**Films with (110) faces that contain hydrogen: surface energy, ionisation energy and minimum direct gap**

This table gives calculated values of the surface energy, ionisation energy and minimum direct gap for 7 films with (110) faces that contain hydrogen. All calculations were carried out with r2SCAN in GPAW.

| crystal | crystal structure | film | surface energy (J/m²) | ionisation energy (eV) | minimum direct gap (eV) |
|---|---|---|---|---|---|
| Na2PtH6(110) | Fm-3m | 5.1 Å | 0.297 | 6.4 | 4.68 |
| H4BrN(110) | P-43m | 5.6 Å | 0.200 | 5.9 | 4.45 |
| NaHS(110) | P2_1/m | 8.7 Å | 0.172 | 5.2 | 3.92 |
| NaLiSiH6(110) | F-43m | 5.0 Å | 0.407 | 5.2 | 2.79 |
| SrCaOsH6(110) | F-43m | 5.2 Å | 0.742 | 3.9 | 2.47 |
| SrH2(110) | fluorite | 8.3 Å | 0.535 | 3.6 | 2.07 |
| CsH(110) | CsCl type | 7.9 Å | 0.200 | 3.0 | 3.19 |

Of the crystals in the table, SrCaOsH6(110) has the highest surface energy (0.742 J/m²) and NaHS(110) the lowest surface energy (0.172 J/m²). On the whole, the surface energy is lower where the minimum direct gap is larger. Na2PtH6(110) and NaHS(110) go against this tendency. The minimum direct gap is larger for Na2PtH6(110) (4.68 eV) than for NaHS(110) (3.92 eV), whereas the surface energy of Na2PtH6(110), 0.297 J/m², is higher than that of NaHS(110), 0.172 J/m².